Here 13 crystals of the WC type are set side by side by their lattice parameter c and formation energy. Every value was computed with LDA using GPAW.

| crystal | c (Å) | formation energy (eV/atom) |
|---|---|---|
| MoN | 2.80 | -0.75 |
| CuMo | 4.46 | 0.34 |
| NbC | 2.84 | -0.22 |
| BP | 2.62 | 0.82 |
| TaAl | 4.57 | -0.17 |
| MoGe | 3.54 | -0.14 |
| LiIr | 4.33 | -0.19 |
| CdNi | 4.17 | 0.16 |
| TaP | 3.30 | -1.04 |
| InN | 2.88 | 0.37 |
| TaC | 2.84 | -0.26 |
| HfN | 2.86 | -1.74 |
| TiS | 3.16 | -1.78 |

The lattice parameter c spans a range from 2.62 Å for BP up to 4.57 Å for TaAl. Knowing the formation energy of a crystal here says little about its lattice parameter c, as the two do not follow each other in any clear way. The 3 crystals in the table that contain nitrogen have a mean lattice parameter c of 2.85 Å, compared with 3.58 Å for the rest.